Computed formation energy and band gap, crystals of four elements

The table lists the formation energy and band gap of 11 crystals of four elements, calculated with PBEsol in Quantum ESPRESSO. The mean atomic mass is not a calculated result. It follows from the chemical formula.

| crystal | structure | mean atomic mass (u) | formation energy (eV/atom) | band gap (eV) |
|---|---|---|---|---|
| La2VCoO6 | P4/mmm | 48.4 | -2.685 | 0.00 |
| Sr2InSbO6 | P4/mmm | 50.8 | -2.137 | 0.00 |
| LaAgSO | P4/nmm | 73.7 | -2.060 | 1.32 |
| Ca2InSbO6 | P4/mmm | 41.3 | -2.023 | 0.29 |
| Y3Sc6GaN10 | Pm | 37.3 | -1.772 | 0.25 |
| Ba3Ta4Pb3S16 | C2/m | 87.3 | -1.072 | 1.77 |
| HfCoNiSi2 | Cmme | 70.5 | -0.813 | 0.00 |
| Al2InBN4 | Cm | 29.5 | -0.776 | 1.79 |
| Al2Ga2SbAs3 | P-4m2 | 67.5 | -0.270 | 0.65 |
| GaInCu2Te4 | I-4 | 102.8 | -0.209 | 0.20 |
| Ga3In3As4N2 | Pm | 73.4 | -0.095 | 0.00 |

For these crystals, the formation energy is not a useful indicator of the band gap. LaAgSO and Ca2InSbO6 have nearly the same formation energy (-2.060 eV/atom and -2.023 eV/atom) but clearly different band gaps (1.32 eV and 0.29 eV).